For 8 crystals of space group Cmmm that contain tungsten, the table gives the densities of states near the Fermi level as calculated with PBEsol. The calculations were run in Quantum ESPRESSO 7.5. The calculations start from structures that were relaxed earlier with PBE. No calculation is involved in the mean atomic mass, which is obtained from the formula.

```json
[
  {"crystal": "TiWN", "DOS within 0.2 eV of the Fermi level (states/eV per atom)": 0.632, "mean atomic mass (u)": 81.90},
  {"crystal": "HfW3N4", "DOS within 0.2 eV of the Fermi level (states/eV per atom)": 0.475, "mean atomic mass (u)": 98.25},
  {"crystal": "TaWO4", "DOS within 0.2 eV of the Fermi level (states/eV per atom)": 0.444, "mean atomic mass (u)": 71.46},
  {"crystal": "NbWO4", "DOS within 0.2 eV of the Fermi level (states/eV per atom)": 0.496, "mean atomic mass (u)": 56.79},
  {"crystal": "VWO4", "DOS within 0.2 eV of the Fermi level (states/eV per atom)": 0.485, "mean atomic mass (u)": 49.80},
  {"crystal": "MgW", "DOS within 0.2 eV of the Fermi level (states/eV per atom)": 0.588, "mean atomic mass (u)": 104.07},
  {"crystal": "NbW", "DOS within 0.2 eV of the Fermi level (states/eV per atom)": 0.656, "mean atomic mass (u)": 138.37},
  {"crystal": "HfWO4", "DOS within 0.2 eV of the Fermi level (states/eV per atom)": 0.754, "mean atomic mass (u)": 71.05}
]
```

At 0.754 states/eV per atom, the density of states near the Fermi level of HfWO4 is the highest in this set, while TaWO4 has the lowest density of states near the Fermi level, 0.444 states/eV per atom. For these crystals, the density of states near the Fermi level does not follow the mean atomic mass in any clear way. In the series VWO4 0.485 states/eV per atom, NbWO4 0.496 states/eV per atom, TaWO4 0.444 states/eV per atom, only one element changes, moving down a group of the periodic table, but the density of states near the Fermi level neither rises nor falls all the way. A similar mean atomic mass does not mean a similar density of states near the Fermi level here. The mean atomic mass is 71.46 u for TaWO4 and 71.05 u for HfWO4, while the density of states near the Fermi level is 0.444 states/eV per atom and 0.754 states/eV per atom.